The following 12 films with (110) faces were calculated with PBE, using VASP. For each crystal the table shows the maximum atomic spin moment, density of states near the Fermi level and work function. We took the structures as relaxed with PBEsol and did not relax them again.

```
crystal	crystal structure	film	max. spin moment of an atom (μB)	DOS within 0.2 eV of the Fermi level (states/eV per atom)	work function (eV)
NiCu(110)	P4/mmm	7.0 Å	0.682	1.1	4.761
CrFeNiCu(110)	P4mm	3.4 Å	2.798	1.1	4.548
FeRu2Sn(110)	Heusler	8.7 Å	2.938	1.0	4.543
Al2CoAg(110)	P4mm	9.0 Å	0.571	0.6	4.475
NiCuO4(110)	Imma	7.9 Å	0.263	0.5	6.668
AlFeCo2(110)	Heusler	6.0 Å	2.720	0.8	4.752
Mn2CoAu(110)	P4/mmm	8.4 Å	3.693	0.6	4.532
Fe5Ru2(110)	–	14 Å, Ru at the surface	2.343	1.1	5.183
AlFe2Co(110)	–	8 Å, Al at the surface	2.513	1.0	4.435
Ti5Al3Cu2(110)	–	10 Å, Cu at the surface	0.999	1.1	3.553
FeCoNi2(110)	Pmmm	8.0 Å	2.785	0.9	5.083
NbVO4(110)	I4_1md	9.4 Å	1.770	0.4	5.313
```

Sorting the table by maximum atomic spin moment does not bring the work function into any recognizable order. The 6 crystals that contain iron have a mean maximum atomic spin moment of 2.683 μB, compared with 1.330 μB for the others. Mn2CoAu(110) has the largest maximum atomic spin moment in the table (3.693 μB), and NiCuO4(110) the smallest (0.263 μB).